### Crystals of two elements: Fermi velocity, shear modulus and density of states near the Fermi level

Fermi velocity, shear modulus and density of states near the Fermi level, calculated with AM05 in Quantum ESPRESSO, for 15 crystals of two elements. Values are below.

| crystal | mean Fermi velocity (×10⁵ m/s) | shear modulus (GPa) | DOS within 0.2 eV of the Fermi level (states/eV per atom) |
|---|---|---|---|
| HfN (rock salt) | 10.945 | 168.93 | 0.30 |
| LiPt (CsCl type) | 10.561 | 55.83 | 0.34 |
| ZrN (rock salt) | 10.336 | 159.45 | 0.33 |
| LiAg (CsCl type) | 10.167 | 13.33 | 0.29 |
| Ir2P (antifluorite) | 9.998 | 104.58 | 0.30 |
| Ir2Sb (antifluorite) | 9.992 | 69.17 | 0.32 |
| Al2Pt (antifluorite) | 9.952 | 41.33 | 0.39 |
| TaC (rock salt) | 9.659 | 233.72 | 0.31 |
| PtSn2 (fluorite) | 9.074 | 28.07 | 0.33 |
| ScS (rock salt) | 7.578 | 58.13 | 0.50 |
| AlNi (CsCl type) | 7.053 | 83.10 | 0.41 |
| ScSb (rock salt) | 6.859 | 36.99 | 0.19 |
| ScSe (rock salt) | 6.746 | 42.91 | 0.59 |
| AlRu (CsCl type) | 5.696 | 118.76 | 0.77 |
| VC (rock salt) | 4.882 | 230.86 | 0.53 |

Checked shear modulus against density of states near the Fermi level. No clear relation in this set. The shear modulus of TaC is the highest here, 233.72 GPa. That of LiAg is the lowest, 13.33 GPa.